Maximum atomic spin moment and gap between filled and empty levels for a set of point defects in crystals that contain silicon

The maximum atomic spin moment and gap between filled and empty levels given below were computed for 8 point defects in crystals that contain silicon at the PBE0@PBE level, with GPAW used for all runs. All structures were relaxed with PBEsol before these calculations were carried out.

| crystal | crystal structure | defect | max. spin moment of an atom (μB) | gap between filled and empty levels (eV) |
|---|---|---|---|---|
| Cs2SiAs2 | Ibam | As-on-Si antisite, cell of 30 atoms | 0.06 | 1.02 |
| Y2Si2O7 | C2/m | Sb-doped, cell of 33 atoms | 0.17 | 2.59 |
| MgSiAs2 | I-42d | Si-on-As antisite, cell of 32 atoms | 0.17 | 1.22 |
| MgSiN2 | Pna2_1 | C-doped, cell of 32 atoms | 0.19 | 2.29 |
| Si3N4 | P6_3/m | 3.12% C | 0.22 | 3.10 |
| Si5GeN8 | I-4 | 6.25% C | 0.23 | 2.98 |
| ZnSiO3 | Imm2 | N-doped, cell of 30 atoms | 0.26 | 3.18 |
| SiGeO4 | Cmmm | 6.25% N, −1% biaxial strain in the (001) plane | 0.28 | 3.25 |

Of all entries, SiGeO4 with 6.25% N has the largest maximum atomic spin moment, at 0.28 μB, while the As-on-Si antisite in Cs2SiAs2 has the smallest maximum atomic spin moment, at 0.06 μB. Gap between filled and empty levels and maximum atomic spin moment follow each other loosely: the crystals with a larger gap between filled and empty levels are mostly those with a larger maximum atomic spin moment. An exception is found for Sb-doped Y2Si2O7 and C-doped MgSiN2: Sb-doped Y2Si2O7 has the larger gap between filled and empty levels of the two (2.59 eV against 2.29 eV), yet its maximum atomic spin moment is smaller (0.17 μB against 0.19 μB). Of the crystals listed, 3 contain oxygen. Their mean maximum atomic spin moment is 0.24 μB, against 0.17 μB for the remainder.